This exercise uses 15 point defects in crystals that contain silicon. Their density of states near the Fermi level and defect formation energy come from calculations with PBE in GPAW 26.7.0.

| crystal | crystal structure | defect | DOS within 0.4 eV of the Fermi level (states/eV per atom) | defect formation energy (eV) |
|---|---|---|---|---|
| WMoSi2Ge2 | Cm | W-on-Mo antisite, cell of 36 atoms | 0.2 | 0.6 |
| NbSi3C4 | P3m1 | Nb interstitial, cell of 33 atoms | 0.2 | 4.5 |
| Pd5PtSi3 | Amm2 | Si-on-Pt antisite, cell of 36 atoms | 0.2 | 2.1 |
| CoNiSi4 | I4_1/amd | Co vacancy, cell of 23 atoms | 0.3 | 2.9 |
| NbWSi4 | C2/m | W-on-Nb antisite, cell of 36 atoms | 0.3 | 0.4 |
| TiTaSi4 | F222 | Ti-on-Ta antisite, cell of 36 atoms | 0.3 | -0.3 |
| Ta3Si4Ge2 | C2 | Ge-on-Si antisite (next to 2 Ge, 7 Si and 5 Ta), cell of 27 atoms | 0.3 | 0.4 |
| NbSi2 | P6_222 | Nb vacancy, cell of 26 atoms | 0.3 | 3.9 |
| W3Si4Ge2 | Fmm2 | Ge vacancy, cell of 26 atoms | 0.3 | 1.8 |
| TaSiC2 | P6_3mc | C interstitial, cell of 33 atoms | 0.4 | 2.2 |
| CuSi2P3 | P3m1 | Cu interstitial, cell of 25 atoms | 0.4 | 0.7 |
| WSiC2 | P6_3mc | W vacancy, cell of 31 atoms | 0.4 | 2.3 |
| NbWMoSi6 | Imm2 | Si vacancy (next to 2 Mo, 2 Nb, 5 Si and 1 W), cell of 26 atoms | 0.4 | 2.9 |
| HfSi | Pnma | Si vacancy, cell of 31 atoms | 0.4 | 2.5 |
| CaMnSi | P4/nmm | Ca vacancy, cell of 23 atoms | 0.8 | 2.4 |

Sort the crystals by density of states near the Fermi level. The defect formation energy then rises and falls without a clear trend. The defects are neutral. Their energies are for atoms exchanged with the pure elements.